Here we collect mean nearest-neighbour distance, band gap and surface energy of 8 films with (100) faces, each value calculated with PBEsol using VASP.

```
crystal	crystal structure	film	mean nearest-neighbour distance (Å)	band gap (eV)	surface energy (J/m²)
Co6Ir(100)	C2/m	12.4 Å	2.4200	0.00	2.56
ZrSiSe(100)	P4/nmm	9.0 Å	2.6388	0.00	1.76
CoNi2Si6(100)	I4/mmm	5.7 Å	2.2992	0.00	1.75
BaSrZr2O6(100)	I-42m	11.6 Å	2.1383	3.48	1.18
GaIn2P3(100)	I-4m2	10.1 Å	2.4415	0.87	0.73
Li2GeO3(100)	Cmc2_1	4.8 Å	1.7914	3.70	0.61
Ga3As2P(100)	Pmn2_1	4.0 Å	2.3472	1.60	0.60
Mg5TeS4(100)	I-4m2	6.2 Å	2.4322	1.81	0.57
```

The band gap and the surface energy tend to move in opposite directions: a larger band gap usually comes with a lower surface energy. BaSrZr2O6(100) and Ga3As2P(100) do not fit the tendency. With the larger band gap (3.48 eV against 1.60 eV), BaSrZr2O6(100) still has the higher surface energy (1.18 J/m² against 0.60 J/m²).